For 11 single layers, effective electron mass and effective hole mass were calculated with GPAW at the r2SCAN level, and the results are collected below. As input, the calculations used structures previously relaxed with PBEsol.

| crystal | electron mass (mₑ) | hole mass (mₑ) |
|---|---|---|
| SrIBr | 0.664 | 0.93 |
| GeSb2Te4 | 0.109 | 0.22 |
| SnIBr | 0.307 | 1.08 |
| PbIBr | 0.316 | 1.41 |
| HfSeS | 0.384 | 0.22 |
| PbSb2Te4 | 0.109 | 0.26 |
| NaBiCl4 | 0.596 | 2.31 |
| ZnSiCl6 | 2.564 | 1.87 |
| LiBiCl4 | 0.519 | 1.14 |
| HgSbSe2S | 0.187 | 0.24 |
| InI | 0.224 | 0.25 |

Averaged over the 3 crystals that contain chlorine, the effective hole mass is 1.77 mₑ, compared with 0.58 mₑ for all others. In general, the effective hole mass is larger where the effective electron mass is larger, with some exceptions. Against this trend, HfSeS has a larger effective electron mass than PbSb2Te4 (0.384 mₑ and 0.109 mₑ), but its effective hole mass of 0.22 mₑ is smaller than the 0.26 mₑ of PbSb2Te4.